# Maximum shift of a host atom, defect formation energy and outward shift of the neighbours of tin vacancies

Using the unnamed code with PBE+D3(BJ), the maximum shift of a host atom, defect formation energy and outward shift of the neighbours were calculated for 10 tin vacancies, and the results are collected in the table below.

| crystal | crystal structure | defect | max. shift of a host atom (Å) | defect formation energy (eV) | mean outward shift of neighbours (Å) |
|---|---|---|---|---|---|
| SnO | P4/nmm | Sn vacancy, −0.75% biaxial strain in the (001) plane, cell of 31 atoms | 0.18 | -0.6 | 0.182 |
| Sn2TeSeS2 | P3m1 | Sn vacancy (site 4 of 4), cell of 35 atoms | 1.16 | 1.1 | -0.141 |
| PtSnTe4 | P2/m | Sn vacancy, cell of 23 atoms | 0.23 | 1.4 | -0.089 |
| ZnSn3O4 | P-1 | Sn vacancy (site 3 of 3), cell of 31 atoms | 0.64 | 2.4 | 0.169 |
| SnPb2I6 | P-3m1 | Sn vacancy, cell of 35 atoms | 0.16 | 2.5 | -0.052 |
| CuSn3O4 | Pmm2 | Sn vacancy (site 2 of 2), cell of 31 atoms | 0.21 | 2.6 | 0.064 |
| TiSn3Se4S4 | P3m1 | Sn vacancy (site 1 of 3), cell of 47 atoms | 1.07 | 2.8 | -0.061 |
| TiSnS4 | P-3m1 | Sn vacancy, cell of 23 atoms | 1.76 | 3.4 | -0.277 |
| Zr2Sn2Se5S3 | Cm | Sn vacancy (next to 1 S and 5 Se), cell of 23 atoms | 1.10 | 3.7 | -0.337 |
| SnS2 | CdI2 type | Sn vacancy, +1.6% biaxial strain in the (0001) plane, cell of 26 atoms | 0.75 | 4.4 | -0.011 |

As a rough trend, the maximum shift of a host atom is smaller for crystals whose outward shift of the neighbours is larger. The Sn vacancy in ZnSn3O4 departs from this tendency: its outward shift of the neighbours is larger than that of the Sn vacancy in SnPb2I6 (0.169 Å against -0.052 Å), yet its maximum shift of a host atom is larger (0.64 Å against 0.16 Å). The Sn vacancy in SnS2 and the Sn vacancy in PtSnTe4 also go against the tendency. Although the Sn vacancy in SnS2 has a larger outward shift of the neighbours than the Sn vacancy in PtSnTe4, at -0.011 Å versus -0.089 Å, the maximum shift of a host atom of the Sn vacancy in SnS2 is larger, with 0.75 Å against 0.23 Å for the Sn vacancy in PtSnTe4. If the table is split, the 3 crystals that contain oxygen give a mean outward shift of the neighbours of 0.138 Å, and the remaining crystals give -0.138 Å.